**Maximum gap near the Fermi level, outward shift of the neighbours and defect formation energy of point defects in crystals that contain sodium: calculated values**

We calculated the maximum gap near the Fermi level, outward shift of the neighbours and defect formation energy of 12 point defects in crystals that contain sodium with PBEsol, using VASP 6.6.1, and collected the results in the table below.

```
crystal     crystal structure                                                                              defect  max. gap near the Fermi level (eV)  mean outward shift of neighbours (Å)  defect formation energy (eV)
RbNaH2O2                   Pm                                           O vacancy (6-fold site), cell of 35 atoms                               2.410                                 -1.07                           3.7
Na3Cu5O4                   Cm                                  Cu-on-Na antisite (10-fold site), cell of 24 atoms                               0.646                                 -0.37                           1.6
Na3AgS2                  Ibam                                   Ag-on-Na antisite (site 1 of 2), cell of 24 atoms                               1.816                                 -0.12                           1.8
Na2AlGaO4                  Pc                                                 Al-on-Ga antisite, cell of 32 atoms                               3.370                                 -0.07                          -2.8
NaAgO                  I4/mmm                                                 Ag-on-Na antisite, cell of 36 atoms                               1.202                                 -0.03                           2.3
NaSrAs                  P-62m                                As vacancy (next to 6 Na and 3 Sr), cell of 26 atoms                               0.563                                 -0.01                           3.3
Na2Li2TeSe                R3m                                                        Se vacancy, cell of 23 atoms                               0.581                                  0.02                           3.6
Na2MgZnAs2              P-4m2          Na-on-Mg antisite, −2% biaxial strain in the (001) plane, cell of 24 atoms                               0.480                                  0.03                           1.3
NaS                  P6_3/mmc  Na vacancy (site 1 of 2), +1% biaxial strain in the (0001) plane, cell of 31 atoms                               1.364                                  0.09                           2.5
Na2S                     Pnma                                          Na vacancy (4-fold site), cell of 23 atoms                               2.204                                  0.09                           1.1
NaSbO2                   C2/c                                                        Na vacancy, cell of 31 atoms                               1.302                                  0.13                           3.1
NaNbO3                    R-3                                                        Nb vacancy, cell of 39 atoms                               2.878                                  0.38                          17.5
```

Of the crystals listed, the Nb vacancy in NaNbO3 had the largest outward shift of the neighbours (0.38 Å) and the O vacancy in RbNaH2O2 the smallest (-1.07 Å). Within this set of crystals, the outward shift of the neighbours showed no clear dependence on the defect formation energy.